Screening of crystals that contain oxygen by mean nearest-neighbour distance and formation energy

Using SevenNet with SevenNet-l3i5+D3(BJ), we computed the mean nearest-neighbour distance and formation energy for a set of 8 crystals that contain oxygen, listed in the table that follows. One column, the mean atomic mass, is simply worked out from the formula rather than calculated.

| crystal | mean nearest-neighbour distance (Å) | formation energy (eV/atom) | mean atomic mass (u) |
|---|---|---|---|
| AgBiO2 (R-3m) | 2.1555 | −0.77 | 87.2 |
| HfSnO4 (P2/c) | 2.0556 | −2.62 | 60.2 |
| In2O3 (R-3) | 2.1355 | −1.57 | 55.5 |
| GaIn3O6 (R3) | 2.0639 | −1.69 | 51.0 |
| NaMg2Ta3O10 (P4/mmm) | 2.0469 | −2.51 | 48.4 |
| Nb2O5 (I4/mmm) | 1.9291 | −2.34 | 38.0 |
| LiNbO3 (R-3) | 1.9505 | −2.49 | 29.6 |
| TiO2 (P6_222) | 1.8173 | −2.92 | 26.6 |

Sorting the table by mean atomic mass shows that the mean nearest-neighbour distance mostly increases along with it, in the sense that a higher mean atomic mass tends to go with a larger mean nearest-neighbour distance. Not every crystal fits, though. HfSnO4 has a mean atomic mass of 60.2 u against 55.5 u for In2O3, but its mean nearest-neighbour distance, at 2.0556 Å, is smaller than the 2.1355 Å of In2O3. The largest mean nearest-neighbour distance belongs to AgBiO2 and the smallest mean nearest-neighbour distance to TiO2, with 2.1555 Å and 1.8173 Å respectively.